Here we summarize PBEsol calculations in GPAW of the effective hole mass, volume per atom and density for 6 crystals of three elements. The mean atomic mass is not a result of the calculations. It follows directly from the formula.

| crystal | hole mass (mₑ) | volume per atom (Å³) | density (g/cm³) | mean atomic mass (u) |
|---|---|---|---|---|
| CsKSe3 (Cm) | 1.38 | 32.782 | 4.1 | 81.78 |
| Cu2AuI3 (P3m1) | 0.31 | 28.613 | 6.8 | 117.46 |
| LuYO3 (P3m1) | 0.87 | 12.869 | 8.0 | 62.37 |
| GeSn3O8 (P2/m) | 1.43 | 11.442 | 6.7 | 46.40 |
| ZnCd2Te3 (Imm2) | 0.16 | 31.698 | 5.9 | 112.17 |
| CsBaI3 (Pnma) | 1.01 | 48.164 | 4.5 | 130.19 |

The density and the volume per atom tend to move in opposite directions, so a higher density usually comes with a smaller volume per atom. The trend does not hold for Cu2AuI3 and GeSn3O8. With 6.8 g/cm³ against 6.7 g/cm³, Cu2AuI3 has the higher density, and still its volume per atom, at 28.613 Å³, is larger than that of GeSn3O8, at 11.442 Å³. Density is the mean atomic mass divided by the volume per atom. With the mass in u and the volume in Å³, multiplying by 1.6605 gives g/cm³. A similar density does not mean a similar volume per atom. For Cu2AuI3 and GeSn3O8 the density is 6.8 g/cm³ and 6.7 g/cm³, but the volume per atom is 28.613 Å³ and 11.442 Å³.